The table below lists the electron affinity, band gap and ionisation energy of 7 single layers that contain fluorine, all calculated with HSE06 in VASP 6.6.1. A word on the structures: they were relaxed with PBEsol before the calculations reported here.

```
crystal  electron affinity (eV)  band gap (eV)  ionisation energy (eV)
ZnCdF4                      4.2          6.308                    10.5
RbF                         0.9          6.187                     7.0
CrOF                        4.3          4.099                     8.4
CsF                         0.8          5.654                     6.5
KF                          0.9          6.624                     7.5
CoF2                        3.4          5.068                     8.4
CdF2                        4.2          5.992                    10.2
```

As a broad tendency, the crystals with the higher ionisation energy are also those with the larger electron affinity, but the tendency admits exceptions. The tendency does not hold for ZnCdF4 and CrOF. Here the crystal with the higher ionisation energy, ZnCdF4 (10.5 eV against 8.4 eV), has the smaller electron affinity: 4.2 eV against 4.3 eV. The largest electron affinity in the table belongs to CrOF (4.3 eV), the smallest to CsF (0.8 eV).